# Substitution energy and distance to the site's neighbours of point defects in crystals that contain nitrogen

We calculated the substitution energy and distance to the site's neighbours of 10 point defects in crystals that contain nitrogen with PBE+D3(BJ). The calculations used VASP 6.6.1. The table gives the results.

| crystal | crystal structure | defect | substitution energy (eV) | mean distance to neighbours (Å) |
|---|---|---|---|---|
| Al2GaB3P3N3 | P-62m | Pb-doped, cell of 36 atoms | 4.22 | 2.103 |
| Al2B2AsPN2 | P-6m2 | Te-doped, cell of 32 atoms | 2.88 | 2.037 |
| Al2PN | R3m | In-doped, cell of 28 atoms | 2.20 | 2.198 |
| Ti2BrN2Cl | R3m | S-doped, cell of 24 atoms | 2.17 | 2.684 |
| ZrTiI2N2 | Pmm2 | Se-doped, cell of 24 atoms | 1.63 | 2.721 |
| Ta2PdBr3N3 | Cm | Te-doped, cell of 27 atoms | 1.38 | 2.849 |
| Si3N4 | P6_3/m | O-doped, cell of 28 atoms | 1.23 | 1.804 |
| ZrNCl | R-3m | Br-doped, cell of 24 atoms | 0.34 | 3.035 |
| B3PN2 | R32 | O-doped, cell of 36 atoms | -0.16 | 1.474 |
| TiIN | Pmmn | Cl-doped, cell of 24 atoms | -0.81 | 2.485 |

The highest substitution energy in the table belongs to Pb-doped Al2GaB3P3N3 (4.22 eV). The lowest substitution energy belongs to Cl-doped TiIN (-0.81 eV). No clear trend connects the distance to the site's neighbours with the substitution energy in this set. The 3 crystals that contain aluminium have a mean substitution energy of 3.10 eV. The others have a mean of 0.83 eV.